## Computed defect formation energy, density of states near the Fermi level, outward shift of the neighbours and maximum shift of a host atom for niobium vacancies

The table lists defect formation energy, density of states near the Fermi level, outward shift of the neighbours and maximum shift of a host atom for 19 niobium vacancies. We compute all values with r2SCAN in VASP.

| crystal | crystal structure | defect | defect formation energy (eV) | DOS within 0.4 eV of the Fermi level (states/eV per atom) | mean outward shift of neighbours (Å) | max. shift of a host atom (Å) |
|---|---|---|---|---|---|---|
| Nb2PdSe3S3 | – | Nb vacancy (next to 4 S and 3 Se), sheet, cell of 26 atoms | 5.933 | 0.2 | 0.038 | 1.544 |
| TaNb7N8 | Fmm2 | Nb vacancy (site 1 of 4), cell of 31 atoms | 3.858 | 0.2 | 0.097 | 0.144 |
| NbWC2 | P-6m2 | Nb vacancy, cell of 31 atoms | 3.906 | 0.2 | 0.012 | 0.158 |
| NbB2 | P6/mmm | Nb vacancy, cell of 23 atoms | 1.858 | 0.2 | −0.044 | 0.045 |
| ZrNbCN | R3m | Nb vacancy, cell of 27 atoms | 3.430 | 0.2 | 0.098 | 0.138 |
| Nb2MoSi6 | C222 | Nb vacancy, cell of 35 atoms | 3.730 | 0.3 | −0.088 | 0.168 |
| Nb2AsC | P6_3/mmc | Nb vacancy, cell of 31 atoms | 3.221 | 0.3 | −0.011 | 0.093 |
| NbSi2 | P6_222 | Nb vacancy, cell of 26 atoms | 4.229 | 0.3 | −0.062 | 0.158 |
| NbC | rock salt | Nb vacancy, cell of 53 atoms | 4.095 | 0.3 | 0.039 | 0.066 |
| NbH2 | fluorite | Nb vacancy, cell of 47 atoms | 1.424 | 0.3 | −0.012 | 0.012 |
| Nb3CN2 | Immm | Nb vacancy (site 1 of 2), cell of 29 atoms | 1.335 | 0.4 | 0.049 | 0.194 |
| TaNbN | P31m | Nb vacancy, cell of 26 atoms | 2.901 | 0.4 | 0.056 | 0.144 |
| HfTiNb2Si4 | R3m | Nb vacancy (site 1 of 2), cell of 31 atoms | 2.172 | 0.5 | −0.164 | 0.193 |
| Nb3MoCN2 | I4mm | Nb vacancy (5-fold site), cell of 34 atoms | 2.437 | 0.5 | 0.050 | 0.109 |
| Ti5Nb3Si8 | Cmmm | Nb vacancy (next to 2 Nb, 8 Si and 2 Ti), cell of 31 atoms | 1.834 | 0.6 | −0.117 | 0.317 |
| Nb3Bi | Pm-3n | Nb vacancy, cell of 31 atoms | 2.046 | 0.6 | 0.007 | 0.110 |
| TiNbAl2Ru4 | P4/mmm | Nb vacancy, cell of 31 atoms | 5.103 | 0.7 | −0.048 | 0.048 |
| Nb12Al3In | Pmmm | Nb vacancy (site 4 of 5), cell of 31 atoms | 2.060 | 1.1 | −0.020 | 0.145 |
| Nb3Al | Pm-3n | Nb vacancy, cell of 31 atoms | 1.955 | 1.1 | 0.021 | 0.159 |

For this set, knowing the outward shift of the neighbours tells us little about the maximum shift of a host atom.

Each defect is neutral, and its energy counts atoms exchanged with the pure elements.